### A table of electronic permittivity and density for crystals that contain chlorine

The table below lists the electronic permittivity and density of 11 crystals that contain chlorine. All values were calculated with PBEsol in the unnamed code.

| crystal | electronic relative permittivity | density (g/cm³) |
|---|---|---|
| Au4BrCl3 (Imm2) | 5.695 | 7.94 |
| Cs3Rb3IBr2Cl3 (Cmm2) | 3.055 | 4.14 |
| PbCl2 (Pnma) | 5.195 | 6.01 |
| AuCl (I4_1/amd) | 5.649 | 7.80 |
| Ba2IClF2 (P4mm) | 3.363 | 5.03 |
| NaLi3AgBr2Cl3 (Imm2) | 3.483 | 3.47 |
| Cs2ZrCl6 (Fm-3m) | 3.056 | 3.40 |
| NaCl (rock salt) | 2.566 | 2.21 |
| Ac4BrCl3O4 (I4mm) | 4.264 | 7.55 |
| K4Br3Cl (Pm-3m) | 2.555 | 2.63 |
| CsGeCl3 (R3m) | 4.849 | 3.48 |

Comparing any two crystals in the table, the one with the higher electronic permittivity will usually have the higher density too. This is a general pattern rather than a rule without exceptions. We can see an exception when we compare NaLi3AgBr2Cl3 with Cs3Rb3IBr2Cl3. NaLi3AgBr2Cl3 has the higher electronic permittivity (3.483 against 3.055), and yet its density of 3.47 g/cm³ is lower than the 4.14 g/cm³ of Cs3Rb3IBr2Cl3. Likewise, CsGeCl3 and Ba2IClF2 do not fit the tendency. The electronic permittivity of CsGeCl3 (4.849) is higher than that of Ba2IClF2 (3.363), while the density of CsGeCl3 (3.48 g/cm³) is lower than the density of Ba2IClF2 (5.03 g/cm³).